**Minimum direct gaps of crystals that contain oxygen**

Calculations with LDA, run in VASP 6.6.1, supply the minimum direct gaps of the 13 crystals that contain oxygen in the table. A prior relaxation with PBEsol supplies the crystal structures for these calculations. The calculations play no part in the mean atomic mass, which the formula already gives.

| crystal | structure | minimum direct gap (eV) | mean atomic mass (u) |
|---|---|---|---|
| HgO | P3_221 | 1.51 | 108.3 |
| LuTaO4 | P2_1 | 3.30 | 70.0 |
| CuAuRe2O8 | I-4 | 0.69 | 63.4 |
| SrHfO3 | I4/mcm | 4.06 | 62.8 |
| InCuO2 | R-3m | 0.77 | 52.6 |
| Sr2TaGaO6 | I4/m | 4.08 | 52.2 |
| Y3TaO7 | C222_1 | 3.70 | 50.9 |
| LiTaO3 | R3c | 3.76 | 47.2 |
| TaVO5 | P-1 | 1.79 | 44.6 |
| MgZn3O4 | Cm | 1.28 | 35.6 |
| ScNbO4 | Pmn2_1 | 2.56 | 33.6 |
| SrZrAl2O6 | R32 | 3.57 | 32.9 |
| ScAlCu2O4 | C2/m | 2.11 | 32.9 |

Sr2TaGaO6 has the largest minimum direct gap in the table, 4.08 eV, and CuAuRe2O8 the smallest, 0.69 eV. The mean atomic mass and the minimum direct gap show no clear relation in this table. For InCuO2 the mean atomic mass is 52.6 u and for Sr2TaGaO6 it is 52.2 u, almost the same, but the minimum direct gap reaches 0.77 eV and 4.08 eV respectively.